Calculated maximum shift of a host atom, gap between filled and empty levels and defect formation energy, selenium interstitials in crystals that contain selenium

The table covers 6 selenium interstitials in crystals that contain selenium. Their maximum shift of a host atom, gap between filled and empty levels and defect formation energy were not measured but calculated, using PBE as implemented in the unnamed plane-wave code.

| crystal | crystal structure | defect | max. shift of a host atom (Å) | gap between filled and empty levels (eV) | defect formation energy (eV) |
|---|---|---|---|---|---|
| Zr2Sn2SeS7 | Cm | Se interstitial, cell of 25 atoms | 1.7 | 0.13 | 0.6 |
| Zn2TeSe | P3m1 | Se interstitial, cell of 37 atoms | 1.2 | 0.63 | 1.5 |
| Cd2SeS | P3m1 | Se interstitial, cell of 37 atoms | 1.3 | 0.45 | 1.5 |
| Li2Se | antifluorite | Se interstitial, cell of 49 atoms | 1.1 | 2.15 | 1.7 |
| Zn3Cd2SeS4 | R3m | Se interstitial, cell of 41 atoms | 1.3 | 0.70 | 1.9 |
| SrSe | rock salt | Se interstitial, cell of 33 atoms | 0.5 | 2.01 | 1.9 |

In most pairs of crystals, the one with the larger gap between filled and empty levels had the smaller maximum shift of a host atom. Not every pair followed it. The Se interstitial in Li2Se had a larger gap between filled and empty levels than the Se interstitial in SrSe (2.15 eV against 2.01 eV), but a maximum shift of a host atom of 1.1 Å, which was larger than the 0.5 Å of the Se interstitial in SrSe. Each defect was neutral, and its energy was referenced to the pure elements with which atoms were exchanged.